Crystals that contain strontium: minimum optical phonon frequency and mean nearest-neighbour distance

We report here the minimum optical phonon frequency and mean nearest-neighbour distance of 9 crystals that contain strontium, each calculated with SevenNet-0 in SevenNet 0.13.0.

<table>
<tr><th>crystal</th><th>structure</th><th>min. optical phonon at Γ (cm⁻¹)</th><th>mean nearest-neighbour distance (Å)</th></tr>
<tr><td>K2Ba3Sr3</td><td>R3m</td><td>34</td><td>4.1698</td></tr>
<tr><td>SrRu2As2</td><td>I4/mmm</td><td>51</td><td>2.6307</td></tr>
<tr><td>Sr2ZrTiO6</td><td>Fm-3m</td><td>-142</td><td>2.1641</td></tr>
<tr><td>Sr2ZrRuO6</td><td>I4/m</td><td>-65</td><td>2.1453</td></tr>
<tr><td>Sr2LaTaO6</td><td>Pmm2</td><td>-59</td><td>2.1088</td></tr>
<tr><td>SrCaTi2O6</td><td>I-42m</td><td>-110</td><td>2.0849</td></tr>
<tr><td>SrSc2HfO6</td><td>Imm2</td><td>-98</td><td>2.0791</td></tr>
<tr><td>SrHfGa2O6</td><td>Imm2</td><td>-181</td><td>2.0126</td></tr>
<tr><td>SrHfAl2O6</td><td>Imm2</td><td>-182</td><td>1.9641</td></tr>
</table>

K2Ba3Sr3 shows the largest mean nearest-neighbour distance in the set, 4.1698 Å, and SrHfAl2O6 the smallest, 1.9641 Å. There is a clear tendency for the minimum optical phonon frequency to be higher in crystals whose mean nearest-neighbour distance is larger. One departure from this trend involves Sr2ZrTiO6 and Sr2LaTaO6: although the mean nearest-neighbour distance of Sr2ZrTiO6 is larger (2.1641 Å versus 2.1088 Å), its minimum optical phonon frequency, -142 cm⁻¹, is lower than that of Sr2LaTaO6, -59 cm⁻¹. In the phonon frequencies listed in the table, negative values denote imaginary frequencies, which indicate that the structure is not stable in this form.